## Computed values for crystals of space group I-4m2 that contain phosphorus: band gap and lattice parameter a

The table lists the band gap and lattice parameter a of 9 crystals of space group I-4m2 that contain phosphorus. All values were calculated with PBE+D4 in CP2K.

| crystal | band gap (eV) | a (Å) |
|---|---|---|
| AlGa2Sb2P | 0.48 | 4.182 |
| AlGa2As2P | 1.29 | 3.960 |
| In3AsP2 | 0.19 | 4.233 |
| Ga3AsP2 | 1.23 | 3.908 |
| GaIn2As2P | 0.00 | 4.173 |
| Al3Ga2P5 | 1.59 | 3.854 |
| In5AsP4 | 0.33 | 4.213 |
| Al3AsP2 | 1.53 | 3.909 |
| In3SbP2 | 0.00 | 4.335 |

A tendency is seen between band gap and lattice parameter a. Where the band gap is larger, the lattice parameter a is mostly smaller. Against this tendency, the lattice parameter a of In5AsP4 (4.213 Å) is larger than that of GaIn2As2P (4.173 Å), although In5AsP4 has a larger band gap (0.33 eV against 0.00 eV). If only the 4 crystals that contain indium are taken, the mean band gap is 0.13 eV. For the others, the mean is 1.22 eV.